## The band gaps of crystals that contain phosphorus, calculated

Calculated values of band gaps follow for 11 crystals that contain phosphorus. Method: G0W0@PBE. Program: VASP. Relaxation of the structures was done first, with PBEsol. Mean atomic mass is not a calculated result. It follows from the formula.

| crystal | structure | band gap (eV) | mean atomic mass (u) |
|---|---|---|---|
| Al2SbP | P3m1 | 1.0 | 52 |
| InP | wurtzite | 1.3 | 73 |
| AlGaIn2P4 | P-4m2 | 2.1 | 56 |
| AlGa2Sb2P | I-4m2 | 1.1 | 73 |
| Al2AsP | P3m1 | 2.4 | 40 |
| Mg3AsP | Cmme | 1.0 | 36 |
| BaCdPF | P4/nmm | 1.9 | 75 |
| Mg3P2 | Pn-3m | 1.7 | 27 |
| Ga3As2P | I-4m2 | 1.7 | 65 |
| Al4GaInP6 | C222 | 2.2 | 40 |
| Na4HgP2 | R-3m | 1.9 | 51 |

Knowing the mean atomic mass of a crystal in this table says little about its band gap. The mean atomic mass hardly differs between Al2SbP and Na4HgP2, 52 u and 51 u. Their band gap does: 1.0 eV and 1.9 eV.

Not all of these crystals need be possible to make. Some of them exist only on paper, and calculations like these cannot tell which.